## Crystals that contain arsenic: calculated volumes per atom

The volumes per atom of 15 crystals that contain arsenic are tabulated below. I obtained them from calculations with PBE, carried out in VASP. The column with the mean atomic mass comes from the formula alone.

```
crystal             mean atomic mass (u)  volume per atom (Å³)
In3B3AsN5 (P3m1)                      43                  12.3
Co2CuAs (Pnma)                        64                  12.8
Li2FeCoAs2 (P-4m2)                    46                  14.5
Ta2Nb4AsP5 (Cm)                       80                  16.2
Ta3NbAs4O20 (Pm)                      45                  16.3
GaIn2AsN2 (P3m1)                      67                  18.4
BaFeCoAs2 (I-4m2)                     80                  19.8
Cu4Sn4AsP3 (P-43m)                    75                  21.4
VZn2InAs4 (I-4)                       75                  24.4
Al2Ga2InAs5 (R3m)                     68                  24.8
GaIn3As4 (P-43m)                      89                  28.1
Sr2Pb2As3Cl3 (Cm)                     92                  29.3
GaIn4Sb3As2 (R3m)                    104                  32.6
K4NiAs2 (Cmcm)                        52                  32.8
In4Sb3As (Cm)                        112                  34.7
```

Crystals with a larger volume per atom tend to have a higher mean atomic mass as well, though not in every case. One exception is K4NiAs2: its volume per atom is larger than that of Ta2Nb4AsP5 (32.8 Å³ against 16.2 Å³), yet its mean atomic mass is lower (52 u against 80 u). The volume per atom of GaIn4Sb3As2, 32.6 Å³, is close to that of K4NiAs2, 32.8 Å³. Their mean atomic masses are not close: 104 u for GaIn4Sb3As2 and 52 u for K4NiAs2. The volume per atom ranges from 12.3 Å³ for In3B3AsN5 to 34.7 Å³ for In4Sb3As. I split the table into the 3 crystals that contain cobalt and the remainder. The mean volume per atom is 15.7 Å³ in the first group and 24.3 Å³ in the second.

I expect the PBE volumes to be slightly larger than measured ones, which makes the densities slightly too low.